Calculated band gap and lattice parameter a of crystals with the wurtzite structure that contain sulfur

Below are the band gap and lattice parameter a of 7 crystals with the wurtzite structure that contain sulfur. These were computed, not measured. We used r2SCAN+D3(BJ) as run in VASP. The mean atomic mass in the table followed directly from each formula.

```
crystal  mean atomic mass (u)  band gap (eV)  a (Å)
BeS                        21           4.05  3.418
CuS                        48           0.00  3.549
ZnS                        49           2.86  3.787
LuS                       104           0.00  3.946
CdS                        72           1.65  4.148
HgS                       116           0.00  4.178
AsS                        53           0.00  4.684
```

AsS had the largest lattice parameter a in the table, 4.684 Å. BeS had the smallest, 3.418 Å. A higher mean atomic mass generally went with a larger lattice parameter a. This was a tendency, not a strict rule.

Compare LuS with AsS. The mean atomic mass of LuS was 104 u, that of AsS was 53 u. The lattice parameter a came to 3.946 Å and 4.684 Å. So the lattice parameter a of LuS was smaller, against the tendency. The series ZnS 3.787 Å, CdS 4.148 Å, HgS 4.178 Å replaced one element by the next in its group. Each step raised the lattice parameter a.